We calculated the maximum gap near the Fermi level and maximum atomic spin moment of 15 zinc vacancies. The method was HSE06, and the program was VASP. The results fill the table below. The structures themselves were not relaxed here. That was done before, with r2SCAN.

```
crystal     crystal structure                                      defect  max. gap near the Fermi level (eV)  max. spin moment of an atom (μB)
Mg2Zn2CdO5                 Cm  Zn vacancy (site 1 of 2), cell of 29 atoms                                1.92                               0.6
ScZnGaO4                  R3m                Zn vacancy, cell of 27 atoms                                2.59                               0.5
Zn2Sn3O8               P6_3mc  Zn vacancy (4-fold site), cell of 25 atoms                                1.57                               0.5
MgZnO2                     Pm  Zn vacancy (site 2 of 3), cell of 23 atoms                                2.07                               0.5
ZnGa2O4                spinel                Zn vacancy, cell of 27 atoms                                2.25                               0.4
MgZn5O6                  C222  Zn vacancy (site 3 of 3), cell of 23 atoms                                1.51                               0.4
MgZnCd2S4                P3m1                Zn vacancy, cell of 31 atoms                                1.76                               0.4
Mg2ZnCdO4                  Cm  Zn vacancy (site 1 of 2), cell of 31 atoms                                2.00                               0.4
Mg3Zn5S8                   Pm  Zn vacancy (site 5 of 5), cell of 31 atoms                                2.59                               0.4
ZnSnO3                    R32                Zn vacancy, cell of 39 atoms                                1.87                               0.3
CaZnF4                 I4_1/a                Zn vacancy, cell of 23 atoms                                6.96                               0.2
Zn4GeSnO8               F-43m                Zn vacancy, cell of 27 atoms                                1.85                               0.2
ZnO                 rock salt                Zn vacancy, cell of 31 atoms                                2.25                               0.1
ZnGeN2                   R-3m                Zn vacancy, cell of 27 atoms                                2.05                               0.1
K4ZnP2                   R-3m                Zn vacancy, cell of 27 atoms                                0.96                               0.0
```

- The Zn vacancy in CaZnF4 has the largest maximum gap near the Fermi level in the table, at 6.96 eV. The Zn vacancy in K4ZnP2 has the smallest, at 0.96 eV.
- The maximum gap near the Fermi level and the maximum atomic spin moment vary here without a clear connection.
- By maximum gap near the Fermi level, the Zn vacancy in MgZnO2 and the Zn vacancy in ZnGeN2 are almost twins, at 2.07 eV and 2.05 eV. By maximum atomic spin moment they are not. It is 0.5 μB for the Zn vacancy in MgZnO2 and 0.1 μB for the Zn vacancy in ZnGeN2.